Below are 7 crystals that contain potassium with their effective electron mass, electronic permittivity and static permittivity. All values are calculated: PBEsol, run in Quantum ESPRESSO.

```
crystal               electron mass (mₑ)  electronic relative permittivity  static relative permittivity
KNaPdH4 (I-4m2)                    0.614                               3.2                          9.60
K2Se (antifluorite)                0.316                               3.4                          6.04
KTlO (C2/m)                        0.383                               5.2                         10.21
KN3 (R-3m)                         1.087                               2.2                          4.44
K6ZnCdH10 (I-42m)                  0.587                               3.2                          8.54
RbKTe (half-Heusler)               0.294                               3.5                          6.04
K2GeF6 (P-3m1)                     0.669                               2.1                          7.69
```

Crystals with a higher electronic permittivity mostly have a smaller effective electron mass. KTlO and K2Se go against this. KTlO has the higher electronic permittivity (5.2 against 3.4), yet its effective electron mass is larger: 0.383 mₑ against 0.316 mₑ. Of all entries, KN3 has the largest effective electron mass (1.087 mₑ) and RbKTe the smallest (0.294 mₑ).